# Calculated elastic constant C44, minimum optical phonon frequency and elastic constant C13 across crystals that contain selenium

Here we have 9 crystals that contain selenium. Their elastic constant C44, minimum optical phonon frequency and elastic constant C13 were computed with PBE, using GPAW 26.7.0.

| crystal | structure | C44 (GPa) | min. optical phonon at Γ (cm⁻¹) | C13 (GPa) |
|---|---|---|---|---|
| FeSe | NiAs type | 31.20 | 91 | 45.9 |
| Sn2TeSe | R-3m | 43.47 | -34 | 32.7 |
| Na2Li2TeSe | R3m | 12.69 | 56 | 18.4 |
| Li3PSe4 | I-42m | 15.41 | 51 | 24.4 |
| Na3PSe4 | P-42_1c | 5.60 | 20 | 13.6 |
| Zn2TeSe | P3m1 | 20.02 | 46 | 26.7 |
| Ge2SeS | R-3m | 63.33 | -104 | 39.6 |
| Hg4TeSe2S | P3m1 | 11.32 | 18 | 27.7 |
| Mg3Se2S | I-4m2 | 25.03 | 73 | 42.1 |

The elastic constant C44 and the elastic constant C13 move in the same direction for most of these crystals, with a higher elastic constant C44 generally meaning a higher elastic constant C13. The tendency does not hold for Sn2TeSe and Mg3Se2S. The elastic constant C44 is 43.47 GPa for Sn2TeSe and 25.03 GPa for Mg3Se2S, while the elastic constant C13 is 32.7 GPa and 42.1 GPa respectively, so the elastic constant C13 of Sn2TeSe is lower. The highest elastic constant C44 in the table belongs to Ge2SeS (63.33 GPa), the lowest to Na3PSe4 (5.60 GPa).

In the table, a negative frequency marks an imaginary one. An imaginary frequency means the structure is not stable in this form.